Crystals that contain tantalum: minimum direct gaps

Using GPAW 26.7.0 with PBE, the minimum direct gaps were calculated for 11 crystals that contain tantalum. The table below shows what came out. Before these calculations, the crystal structures had been relaxed with PBEsol. The column with the mean atomic mass is different from the others, because it depends only on the formula and not on any calculation.

| crystal | structure | mean atomic mass (u) | minimum direct gap (eV) |
|---|---|---|---|
| YScTa2O8 | P2 | 52 | 4.2 |
| LaTaO4 | P2/c | 64 | 4.2 |
| Y3TaO7 | C222_1 | 51 | 3.8 |
| Ca2LaTaO6 | I4/m | 50 | 3.6 |
| TaAlO4 | C2/c | 45 | 3.4 |
| LaMg2TaO6 | C2/m | 46 | 3.3 |
| LaTaO4 | Cmmm | 64 | 2.8 |
| LiTaO3 | P4/mbm | 47 | 2.8 |
| CsLiTa2O6 | R3m | 60 | 2.7 |
| ScTaPb2O6 | Fm-3m | 74 | 2.6 |
| Na2TaNbO6 | P4/mmm | 42 | 2.1 |

The minimum direct gap and the mean atomic mass show no clear connection in these results.